Calculated lattice parameter b and lattice parameter a of crystals of space group Pmc2_1

Here are 8 crystals of space group Pmc2_1 with their lattice parameter b and lattice parameter a. Every value was computed with vdW-DF3-opt1, and the runs were done in Quantum ESPRESSO.

```
crystal   b (Å)  a (Å)
AlBN2     5.027  2.830
ZnAlNO    5.508  3.158
ZnGaNO    5.585  3.202
InAlN2    5.777  3.301
ZnInNO    5.792  3.469
GaInAsN   6.553  3.810
GaInAsP   7.075  4.076
GaInSbAs  7.471  4.288
```

Among these crystals, GaInSbAs has the largest lattice parameter b, at 7.471 Å, while AlBN2 has the smallest lattice parameter b, at 5.027 Å. The ranking by lattice parameter b and the ranking by lattice parameter a are identical here. A clean group trend shows up in ZnAlNO 5.508 Å, ZnGaNO 5.585 Å, ZnInNO 5.792 Å. As one element moves down its group, the lattice parameter b goes up each time.